Band gap, density and mean nearest-neighbour distance of crystals that contain tellurium

For 12 crystals that contain tellurium, the band gap, density and mean nearest-neighbour distance were calculated with PBE using Quantum ESPRESSO 7.5, and the results are given below.

| crystal | band gap (eV) | density (g/cm³) | mean nearest-neighbour distance (Å) |
|---|---|---|---|
| Mg3Zn3TeSe3S2 (P31m) | 1.6 | 3.9 | 2.464 |
| GeTe (zinc blende) | 0.0 | 4.3 | 2.925 |
| CuTe2Br (P2_1/c) | 0.7 | 5.2 | 2.525 |
| TeO2 (P2_12_12_1) | 2.9 | 5.2 | 1.905 |
| ZnCdTeSe (Pmm2) | 0.5 | 5.4 | 2.607 |
| Zn3Cd4Te6Se (R3m) | 0.4 | 5.4 | 2.719 |
| Pd4TeS7 (R3) | 0.0 | 5.7 | 2.261 |
| Cd4HgTe5 (Imm2) | 0.2 | 5.9 | 2.871 |
| GeSnTe2 (P4/mmm) | 0.0 | 6.2 | 3.110 |
| ZnSnTeSe (P4/mmm) | 0.0 | 6.2 | 2.922 |
| MnCdTe2 (R-3m) | 0.0 | 6.6 | 2.935 |
| Hg5Te3Se2 (R3m) | 0.0 | 7.4 | 2.791 |

At 3.110 Å, GeSnTe2 showed the largest mean nearest-neighbour distance of the table. TeO2 showed the smallest mean nearest-neighbour distance, at 1.905 Å. As a tendency, the mean nearest-neighbour distance was smaller for crystals with a larger band gap. One exception was Zn3Cd4Te6Se: its band gap was larger than that of Pd4TeS7 (0.4 eV against 0.0 eV), yet its mean nearest-neighbour distance was larger (2.719 Å against 2.261 Å).